Table of crystals of four elements with computed band gap, volume per atom and density

We computed band gap, volume per atom and density with optB88-vdW in SIESTA for 10 crystals of four elements, and the table gives the results. The mean atomic mass in the table is not a calculated result: it follows directly from the chemical formula.

| crystal | structure | band gap (eV) | volume per atom (Å³) | density (g/cm³) | mean atomic mass (u) |
|---|---|---|---|---|---|
| LaScTa2O8 | Cm | 3.2 | 13.403 | 6.96 | 56.15 |
| LaLuAl2O6 | R32 | 4.7 | 10.753 | 7.16 | 46.38 |
| AlAgW2O8 | P2/c | 2.2 | 11.796 | 7.40 | 52.54 |
| BaSrFeH6 | F-43m | 1.2 | 12.404 | 4.27 | 31.87 |
| Zr6PC2N | R3 | 0.0 | 16.472 | 6.21 | 61.63 |
| ScNbPS2 | R3m | 0.0 | 19.617 | 3.94 | 46.59 |
| Ba2HfTiO6 | P4mm | 2.4 | 14.001 | 7.08 | 59.70 |
| HfTiCN | P4/mmm | 0.0 | 11.148 | 9.40 | 63.09 |
| Sr2NbAlO6 | Fm-3m | 2.9 | 12.115 | 5.36 | 39.11 |
| Ti3NbSi2C2 | Pmm2 | 0.0 | 14.058 | 4.68 | 39.59 |

The density and the volume per atom tend to move in opposite directions: where the density is higher, the volume per atom is mostly smaller. The tendency does not hold for Zr6PC2N compared with BaSrFeH6. Although the density of Zr6PC2N is higher, at 6.21 g/cm³ against 4.27 g/cm³, its volume per atom of 16.472 Å³ is larger than the 12.404 Å³ of BaSrFeH6. Zr6PC2N is denser than BaSrFeH6 even though it has the larger volume per atom. The reason is that its atoms are heavier on average, 61.63 u against 31.87 u. Likewise, when we compare Ba2HfTiO6 with Sr2NbAlO6, we see a higher density for Ba2HfTiO6 (7.08 g/cm³ vs. 5.36 g/cm³) together with a larger volume per atom (14.001 Å³ vs. 12.115 Å³). Although the atoms of Ba2HfTiO6 take up more room than those of Sr2NbAlO6, Ba2HfTiO6 is the denser of the two. This comes down to mean atomic mass: 59.70 u for Ba2HfTiO6 against 39.11 u for Sr2NbAlO6. A mean density of 4.66 g/cm³ holds for the 3 crystals that contain niobium, while the rest average 6.93 g/cm³.